# Crystals of space group C2 that contain sulfur: longitudinal speed of sound, bulk modulus, minimum optical phonon frequency and density

Calculated with PET-OMat-S in UPET 0.3.1, the longitudinal speed of sound, bulk modulus, minimum optical phonon frequency and density of 10 crystals of space group C2 that contain sulfur are collected in the table below.

\begin{tabular}{lrrrr}
\hline
crystal & longitudinal speed of sound (km/s) & bulk modulus (GPa) & min. optical phonon at Γ (cm⁻¹) & density (g/cm³) \\
\hline
TiSn3Se2S6 & 3.973 & 37.0 & 49 & 4.294 \\
Zn4Hg2Te4SeS & 3.361 & 43.1 & 23 & 6.089 \\
KMnP2S7 & 3.175 & 13.7 & 20 & 2.309 \\
In2Cu2SeS3 & 4.360 & 61.2 & 62 & 4.891 \\
Mg4Hg2Te4SeS & 3.394 & 37.6 & 18 & 4.829 \\
CdHg5S6 & 1.946 & 14.0 & 29 & 6.915 \\
ScAlCdTe2S2 & 3.224 & 24.9 & 43 & 3.897 \\
Cu6TeSCl2 & 3.882 & 63.4 & 18 & 5.513 \\
In2Cu2Te3S & 3.607 & 47.0 & 51 & 5.612 \\
AlInCdTe2S2 & 3.313 & 28.3 & 48 & 4.474 \\
\hline
\end{tabular}

Where the longitudinal speed of sound is higher, the bulk modulus tends to be higher too. Compared with Zn4Hg2Te4SeS, TiSn3Se2S6 has the higher longitudinal speed of sound (3.973 km/s against 3.361 km/s), yet its bulk modulus, at 37.0 GPa against 43.1 GPa, is lower. Of all entries, Cu6TeSCl2 has the highest bulk modulus, at 63.4 GPa, and KMnP2S7 the lowest, at 13.7 GPa.